# Point defects in crystals that contain oxygen and their maximum gap near the Fermi level and maximum atomic spin moment

This table gives maximum gap near the Fermi level and maximum atomic spin moment for 7 point defects in crystals that contain oxygen. The values are not measured. They were calculated with r2SCAN, using VASP. The crystal structures were relaxed beforehand with a different method, PBEsol.

| crystal | crystal structure | defect | max. gap near the Fermi level (eV) | max. spin moment of an atom (μB) |
|---|---|---|---|---|
| Sc2O3 | P-3m1 | 11.1% N | 2.329 | 0.53 |
| HfTiO4 | Pmn2_1 | Sb-doped, cell of 24 atoms | 2.082 | 0.24 |
| SrTiO3 | cubic perovskite | Ti-on-Sr antisite, cell of 40 atoms | 2.051 | 1.67 |
| Ti4Bi2O11 | C2/m | V-doped, cell of 34 atoms | 1.681 | 0.90 |
| TiGeO4 | I4_1/a | Ge vacancy, cell of 23 atoms | 1.508 | 0.68 |
| ZrTiPb2O6 | P4mm | 16.7% N | 1.411 | 0.58 |
| In2PO5 | P-1 | As-doped, cell of 32 atoms | 0.961 | 0.34 |

There is no clear trend linking the maximum gap near the Fermi level to the maximum atomic spin moment in this set of crystals.